Crystals that contain sulfur compared by formation energy and density of states near the Fermi level

The table below lists the formation energy and density of states near the Fermi level of 14 crystals that contain sulfur, all calculated with PBE+D3(BJ) in the unnamed code.

```
crystal    structure  formation energy (eV/atom)  DOS within 0.2 eV of the Fermi level (states/eV per atom)
GaAuSeS        P-6m2                       −0.11                                                       0.35
AgGaS2         P-6m2                       −0.15                                                       0.37
Sn2TeSe2S       P3m1                       −0.18                                                       0.47
PbSO          P4/nmm                       −0.30                                                       0.75
PtWS4           P2/m                       −0.41                                                       0.47
VPtS4           P2/m                       −0.61                                                       0.42
NbWTe2S2       P-6m2                       −0.62                                                       0.68
TaS2        fluorite                       −0.65                                                       1.34
TaPtS4          P2/m                       −0.68                                                       0.58
TiPtSe3S        P3m1                       −0.79                                                       0.31
TaWTeS3         P3m1                       −0.83                                                       0.42
NbWSeS3         P3m1                       −0.96                                                       0.46
HfTaSe3S          Cm                       −1.13                                                       0.34
TaS2             R3m                       −1.19                                                       0.54
```

We looked for a link between the formation energy and the density of states near the Fermi level in this table and found none that is clear.